**Computed electron affinity, ionisation energy and band gap of selected single layers**

Calculations with vdW-DF-C09 in SIESTA provide the electron affinity, ionisation energy and band gap of the 8 single layers compiled below. Geometries were taken from a prior relaxation with PBEsol.

```
crystal      electron affinity (eV)  ionisation energy (eV)  band gap (eV)
Zr2TiSnS8                       5.6                    6.23          0.615
ZrHfTiSnS8                      5.6                    6.22          0.644
Hf2TiSnS8                       5.6                    6.21          0.597
Bi4Sb2Te2S7                     5.1                    6.10          0.988
Bi4Sb2S9                        5.3                    6.08          0.736
Bi4Sb2Te4S5                     4.9                    5.50          0.599
Bi4Sb2Te6S3                     4.6                    5.42          0.806
Bi4Sb2Te9                       4.4                    5.23          0.857
```

The ionisation energy of Zr2TiSnS8, 6.23 eV, is the highest ionisation energy in the set. At the other end lies Bi4Sb2Te9, with 5.23 eV. For the majority of entries, a higher ionisation energy is accompanied by a larger electron affinity. Bi4Sb2Te2S7 and Bi4Sb2S9 run counter to this trend. The ionisation energy is 6.10 eV for Bi4Sb2Te2S7 and 6.08 eV for Bi4Sb2S9, whereas the electron affinity is 5.1 eV and 5.3 eV, so that the electron affinity of Bi4Sb2Te2S7 is smaller despite its higher ionisation energy.